### On the formation energy and mean nearest-neighbour distance of crystals of space group Cmmm that contain oxygen

Calculations with PBEsol in VASP were made for 17 crystals of space group Cmmm that contain oxygen, and the formation energy and mean nearest-neighbour distance obtained from them are listed below. The mean atomic mass was derived from the formula of each crystal rather than from the calculations.

| crystal | mean atomic mass (u) | formation energy (eV/atom) | mean nearest-neighbour distance (Å) |
|---|---|---|---|
| W2SeS6O3 | 57 | -0.3528 | 2.1158 |
| Cu2PbO3 | 64 | -0.7190 | 2.0199 |
| MoSe2O9 | 33 | -0.7721 | 1.8173 |
| CdPt3O6 | 79 | -0.7749 | 2.0255 |
| MoSO4 | 32 | -1.0478 | 1.8951 |
| WMoS2O2 | 63 | -1.1390 | 2.1220 |
| Zn2GeO4 | 38 | -1.5551 | 1.8934 |
| BaCuO2 | 58 | -1.6640 | 2.1381 |
| Ba2SrPb3O9 | 75 | -1.7606 | 2.2859 |
| VCoO4 | 29 | -1.8214 | 1.8596 |
| ReW2O9 | 58 | -1.9997 | 1.8918 |
| WMoO4 | 57 | -2.0076 | 1.9625 |
| WMo3O8 | 50 | -2.0284 | 1.9693 |
| CrSiO4 | 24 | -2.3568 | 1.8077 |
| TiGeO4 | 31 | -2.4637 | 1.9123 |
| TiNbO4 | 34 | -2.9089 | 1.9824 |
| TiTaO4 | 49 | -2.9574 | 1.9971 |

The mean atomic mass and the mean nearest-neighbour distance went largely together: a higher mean atomic mass usually came with a larger mean nearest-neighbour distance. This did not hold for ReW2O9 and TiNbO4. The mean atomic mass of ReW2O9 was higher (58 u against 34 u), while its mean nearest-neighbour distance was smaller (1.8918 Å against 1.9824 Å). Similarly, CdPt3O6 showed a higher mean atomic mass than BaCuO2 (79 u and 58 u, respectively) and nevertheless a mean nearest-neighbour distance that was smaller (2.0255 Å and 2.1381 Å). Among the crystals of the table, Ba2SrPb3O9 had the largest mean nearest-neighbour distance, at 2.2859 Å, and CrSiO4 the smallest, at 1.8077 Å.